**Poisson's ratio and Young's modulus computed for crystals that contain sulfur**

For 10 crystals that contain sulfur, the table gives the Poisson's ratio and Young's modulus as calculated in MACE at the MACE-MPA-0+D3(BJ) level.

<table>
<tr><th>crystal</th><th>Poisson's ratio</th><th>Young's modulus (GPa)</th></tr>
<tr><td>Bi2Sb2Te4SeS (Cm)</td><td>0.2985</td><td>45.32</td></tr>
<tr><td>Cd3S3O10 (P2_1)</td><td>0.3606</td><td>43.75</td></tr>
<tr><td>ZrSn3S8 (C2/m)</td><td>0.2647</td><td>65.55</td></tr>
<tr><td>ZrTiSn2S8 (P2)</td><td>0.2763</td><td>59.13</td></tr>
<tr><td>Sn5Se2S8 (P3m1)</td><td>0.2477</td><td>57.57</td></tr>
<tr><td>InS (P6_3/mmc)</td><td>0.2431</td><td>58.98</td></tr>
<tr><td>P4S3O3 (C2)</td><td>0.3058</td><td>24.76</td></tr>
<tr><td>La4C4S3O (Cm)</td><td>0.3753</td><td>55.63</td></tr>
<tr><td>Sb4Te2SeS3 (Pm)</td><td>0.3692</td><td>20.14</td></tr>
<tr><td>CdHgSeS (P3m1)</td><td>0.3965</td><td>30.62</td></tr>
</table>

CdHgSeS has the highest Poisson's ratio in the table, 0.3965, and InS has the lowest Poisson's ratio, 0.2431. There is a tendency for the Poisson's ratio to be lower when the Young's modulus is higher. La4C4S3O and P4S3O3 run counter to this tendency. The Young's modulus of La4C4S3O (55.63 GPa) exceeds that of P4S3O3 (24.76 GPa), whereas the Poisson's ratio of La4C4S3O (0.3753) is higher than that of P4S3O3 (0.3058). ZrSn3S8 is another exception: it has the higher Young's modulus (65.55 GPa against 58.98 GPa for InS), yet its Poisson's ratio is higher (0.2647 against 0.2431).